Computed volume per atom and band gap for a set of crystals that contain phosphorus

The following table holds results for 18 crystals that contain phosphorus, namely their volume per atom and band gap. These were computed with r2SCAN in VASP 6.6.1.

\begin{tabular}{lrrr}
\hline
crystal & structure & volume per atom (Å³) & band gap (eV) \\
\hline
In2CdSnAs2P2 & Fmm2 & 26.99 & 0.45 \\
Al2SbP & Cm & 24.58 & 1.36 \\
Ga2InSbP2 & Imm2 & 24.54 & 0.37 \\
CdP2 & P4\_32\_12 & 23.34 & 1.68 \\
Ca3Ag3AsP2 & P-62m & 20.44 & 0.00 \\
Al2GaP3 & Imm2 & 20.41 & 1.92 \\
Y3InP2N2 & P4/mmm & 18.70 & 0.00 \\
ZrP & rock salt & 18.50 & 0.00 \\
Al4As2PN & Pmm2 & 18.35 & 1.16 \\
Nb2AsP & Cm & 16.74 & 0.00 \\
KPTeH2O3 & Cm & 16.49 & 3.54 \\
ScBP2 & P-3m1 & 15.14 & 0.00 \\
AlPO4 & P6\_422 & 14.17 & 6.25 \\
SiP2C & P2/m & 13.84 & 0.00 \\
Na6AsPO8 & P23 & 13.21 & 4.15 \\
CsLaP2O7 & P4/mmm & 12.37 & 0.00 \\
B3AsP2 & Cm & 12.29 & 1.25 \\
MgVPO6 & Cm & 11.71 & 2.46 \\
\hline
\end{tabular}

The largest volume per atom in the table belongs to In2CdSnAs2P2 (26.99 Å³), and the smallest to MgVPO6 (11.71 Å³). In this table, the volume per atom and the band gap show no clear relation to each other. Among the crystals, 3 contain indium. Their mean volume per atom is 23.41 Å³, compared with 16.77 Å³ for the remaining ones.